For 10 crystals of space group R3m we calculated the minimum direct gap and formation energy with PBEsol in VASP 6.6.1, and the table collects the results.

| crystal | minimum direct gap (eV) | formation energy (eV/atom) |
|---|---|---|
| ZrHf2Ge2O10 | 2.1 | −2.5896 |
| Mg2Zn2CdS5 | 1.7 | −0.9919 |
| ZnPbSeS | 1.4 | −0.4624 |
| Lu3AsSe3 | 0.8 | −1.4797 |
| Ga2In5P7 | 0.6 | −0.2323 |
| AlCdSbSe | 0.4 | −0.3686 |
| Zn5Te2Se2S | 0.3 | −0.5439 |
| Ge4PbTe2Se3 | 0.3 | −0.2200 |
| Al2In5As5P2 | 0.2 | −0.2500 |
| Al2In3Sb5 | 0.2 | −0.0741 |

- The minimum direct gap and the formation energy mostly pull in opposite directions here. Where the minimum direct gap is larger, the formation energy is usually lower.
- One pair that breaks the pattern is Ga2In5P7 and Zn5Te2Se2S. The minimum direct gap of Ga2In5P7 is 0.6 eV and that of Zn5Te2Se2S is 0.3 eV, yet the formation energy of Ga2In5P7, −0.2323 eV/atom, is higher than the −0.5439 eV/atom of Zn5Te2Se2S.
- If you scan the formation energy column, the top value belongs to Al2In3Sb5 with −0.0741 eV/atom and the bottom value to ZrHf2Ge2O10 with −2.5896 eV/atom.
- Group the crystals into those that contain indium, 3 of them, and the others. The mean formation energy is −0.1855 eV/atom for the first group and −0.9509 eV/atom for the second.

It is worth remembering that some of these crystals exist only on paper, and calculations of this kind do not show which of them can be made.